**Table of Debye temperature and density for crystals of space group Cm**

This table covers 14 crystals of space group Cm. Listed are Debye temperature and density, calculated at the PBEsol level with VASP. The mean atomic mass column is derived from the formula and was not calculated.

```
crystal	mean atomic mass (u)	elastic Debye temperature (K)	density (g/cm³)
Al2GaB3N6	20.01	969.87	4.0
Sc3AlInN5	34.67	768.62	5.3
Sc2TiSiO7	25.26	593.44	3.4
AlGaInN3	42.26	565.64	5.7
MgGeO3	28.99	539.94	4.4
AlGaIn4N6	53.34	459.75	6.4
AlIn3N4	53.43	440.62	6.3
Mg2Zn3CdO6	37.76	387.38	5.0
MgZnCdO3	41.68	345.16	5.2
MgZnSe2	61.91	246.33	4.2
Mg2TeS	52.07	225.32	3.2
ZnIn2Se3S	80.57	224.47	5.2
MgZn2CdTe4	97.23	192.72	5.2
Na2HgSnSe3S	79.28	141.64	4.9
```

Crystals with a higher mean atomic mass mostly have a lower Debye temperature. Compare AlGaIn4N6 and MgZnCdO3: AlGaIn4N6 has the higher mean atomic mass (53.34 u, 41.68 u), yet its Debye temperature of 459.75 K is higher than that of MgZnCdO3, 345.16 K. AlGaInN3 and Mg2Zn3CdO6 also break the tendency. AlGaInN3 has the higher mean atomic mass of the two, 42.26 u against 37.76 u, but its Debye temperature of 565.64 K is higher than the 387.38 K of Mg2Zn3CdO6. At the top of the Debye temperature range is Al2GaB3N6 with 969.87 K. At the bottom is Na2HgSnSe3S with 141.64 K.